The following table gives calculated change in volume per atom and distance to the site's neighbours for 8 point defects in crystals that contain antimony. The calculations used PET-OMAD-S+D3(BJ) and were carried out with UPET.

```
crystal    crystal structure                                                               defect  change in volume (%)  mean distance to neighbours (Å)
Sb2Te2Se                C2/m                                            I-doped, cell of 30 atoms                  1.06                             3.22
SbTe                   P-3m1                                                             16.7% As                 -3.13                             2.90
InSb                   I-4m2                      12.5% Sn, +1% biaxial strain in the (001) plane                  0.65                             2.84
Sb4Te3Se3                P-1                                            P-doped, cell of 30 atoms                 -1.54                             2.83
In5Sb2As3                R3m                                                             6.67% Pb                  1.18                             2.76
LiSbS2                  C2/c                      25% Sn, +0.5% biaxial strain in the (100) plane                 -0.61                             2.69
RuSb2                   Pnnm  Ir-doped, −2.4% biaxial strain in the (001) plane, cell of 24 atoms                  0.13                             2.63
Al4Sb2AsP              P-42m                                           Mg-doped, cell of 32 atoms                  0.79                             2.62
```

Within the table, the change in volume per atom is largest for In5Sb2As3 with 6.67% Pb, at 1.18 %, and smallest for SbTe with 16.7% As, at -3.13 %. These data do not suggest a clear dependence of the change in volume per atom on the distance to the site's neighbours. Although their distance to the site's neighbours is almost equal, 2.84 Å for InSb with 12.5% Sn and 2.83 Å for P-doped Sb4Te3Se3, the change in volume per atom differs markedly: 0.65 % against -1.54 %.